The table holds 7 crystals that contain germanium. It lists their density of states near the Fermi level, density and volume per atom. CP2K was used to compute these with PBE. The column for mean atomic mass needs no calculation. It follows directly from the formula. These results do not tell us whether every crystal here can be made. Some of them exist only on paper.

\begin{tabular}{lrrrrr}
\hline
crystal & structure & mean atomic mass (u) & DOS within 0.2 eV of the Fermi level (states/eV per atom) & density (g/cm³) & volume per atom (Å³) \\
\hline
GePb3 & P-4m2 & 174 & 0.28 & 7.47 & 38.60 \\
BaHfGe2Cl & Cc & 99 & 0.39 & 5.99 & 27.55 \\
Ge3C & R3m & 57 & 0.13 & 5.29 & 18.04 \\
ZrTiSi2Ge2 & F222 & 57 & 0.36 & 5.71 & 16.51 \\
Si2GeSnC2 & P3m1 & 45 & 0.13 & 4.73 & 15.88 \\
CoCuGe2 & Pmn2\_1 & 67 & 0.49 & 7.74 & 14.35 \\
Si5Ge2C3 & I-4m2 & 32 & 0.20 & 3.78 & 14.15 \\
\hline
\end{tabular}

The density mostly grows with the density of states near the Fermi level. A few crystals may break this pattern. Compare Si5Ge2C3 with Ge3C. The density of states near the Fermi level is higher for Si5Ge2C3, at 0.20 states/eV per atom against 0.13 states/eV per atom. The density of Si5Ge2C3, 3.78 g/cm³, is nevertheless lower than that of Ge3C, 5.29 g/cm³. 3 crystals contain carbon. Their mean density of states near the Fermi level is 0.15 states/eV per atom. The mean for the others is 0.38 states/eV per atom.